This table holds maximum atomic spin moment and Fermi velocity for 10 crystals that contain manganese, all calculated in VASP at the PBE level.

\begin{tabular}{lrrr}
\hline
crystal & structure & max. spin moment of an atom (μB) & mean Fermi velocity (×10⁵ m/s) \\
\hline
MnSi2 & I4/mmm & 1.0 & 4.165 \\
Mn2TeSe & P-4m2 & 4.3 & 1.778 \\
Mn3Al & Fm-3m & 1.1 & 1.505 \\
NbMn & Cmmm & 0.9 & 3.842 \\
MnRu2Ge & Heusler & 3.0 & 2.911 \\
MnAuSb & half-Heusler & 4.2 & 4.462 \\
MnCoPd2 & Cm & 3.7 & 3.216 \\
RbMnTe2 & I-4m2 & 3.9 & 3.695 \\
MnPd2Sb & Heusler & 4.0 & 5.556 \\
MnB2 & P6/mmm & 1.8 & 4.777 \\
\hline
\end{tabular}

Mn2TeSe has the largest maximum atomic spin moment, 4.3 μB. NbMn has the smallest, 0.9 μB. In this set, Fermi velocity does not follow maximum atomic spin moment in any clear way.